# Calculated formation energy, density and volume per atom of crystals that contain carbon

Calculations with PET-OMAD-S, carried out in UPET, give the formation energy, density and volume per atom of the 6 crystals that contain carbon listed below. The mean atomic mass in the table is not a result of the calculations but follows from the formula.

| crystal | structure | formation energy (eV/atom) | density (g/cm³) | mean atomic mass (u) | volume per atom (Å³) |
|---|---|---|---|---|---|
| Si5Ge4Pb3C4 | Pm | 0.4545 | 6.5 | 69 | 17.474 |
| TiNbCN | R3m | -1.2470 | 6.8 | 42 | 10.208 |
| W2C | Pnnm | -0.0763 | 17.1 | 127 | 12.303 |
| Hf5NbAl2C4 | P3m1 | -0.8075 | 10.2 | 91 | 14.681 |
| AuCSN | R3m | 0.4644 | 5.1 | 64 | 20.750 |
| Hf4CN2 | I-4m2 | -1.4478 | 13.5 | 108 | 13.288 |

Where the formation energy is higher, the volume per atom is mostly larger too. An exception to the tendency is found in TiNbCN and Hf4CN2, where the formation energy is higher for TiNbCN (-1.2470 eV/atom versus -1.4478 eV/atom) while the volume per atom of TiNbCN is smaller (10.208 Å³ versus 13.288 Å³). Of all the entries, AuCSN reaches the highest formation energy and Hf4CN2 the lowest formation energy, at 0.4644 eV/atom and -1.4478 eV/atom respectively.